Each row of the table is one of 13 aluminium-doped crystals. The change in volume per atom, substitution energy and distance to the site's neighbours are given for each. The calculations used PET-MAD-S 1.6 and were run in UPET.

| crystal | crystal structure | defect | change in volume (%) | substitution energy (eV) | mean distance to neighbours (Å) |
|---|---|---|---|---|---|
| Pb5TeSeS3 | R3m | Al-doped, cell of 40 atoms | −1.2 | −0.001 | 2.53 |
| YSc5N6 | P-3m1 | Al-doped, cell of 36 atoms | −1.2 | 2.434 | 2.16 |
| MgZn4CdO6 | P3m1 | Al-doped, cell of 36 atoms | −1.1 | −3.381 | 1.80 |
| AuSn | Cmcm | Al-doped, −1.5% biaxial strain in the (11-20) plane, cell of 32 atoms | −0.8 | −0.306 | 2.69 |
| Mg2Cd4TeSe5 | P3m1 | Al-doped, cell of 48 atoms | −0.4 | 1.438 | 2.52 |
| GaInSb2 | Cm | Al-doped, cell of 32 atoms | −0.2 | 0.080 | 2.91 |
| V2GaC | P6_3/mmc | Al-doped, cell of 32 atoms | 0.0 | 0.030 | 2.81 |
| YTi2Ga4 | I4/mmm | Al-doped, cell of 28 atoms | 0.2 | 0.191 | 2.79 |
| Pt2MoSi3 | Pmc2_1 | Al-doped, cell of 24 atoms | 0.3 | −0.470 | 2.62 |
| NiSi | P2_13 | Al-doped, cell of 32 atoms | 0.5 | −0.999 | 2.48 |
| TaSiC2 | P3m1 | Al-doped, cell of 48 atoms | 0.6 | 0.033 | 2.02 |
| WSiC2 | P3m1 | Al-doped, cell of 48 atoms | 0.9 | 0.295 | 1.98 |
| SrSi2 | P4_132 | Al-doped, cell of 24 atoms | 1.2 | 0.090 | 2.45 |

Now compare distance to the site's neighbours and change in volume per atom. In this table there is no clear relation between them. The mean change in volume per atom is 0.7 % for the 5 crystals that contain silicon. It is −0.6 % for the others in the table. Each defect is neutral. The energy counts atoms as taken from or given to the pure elements.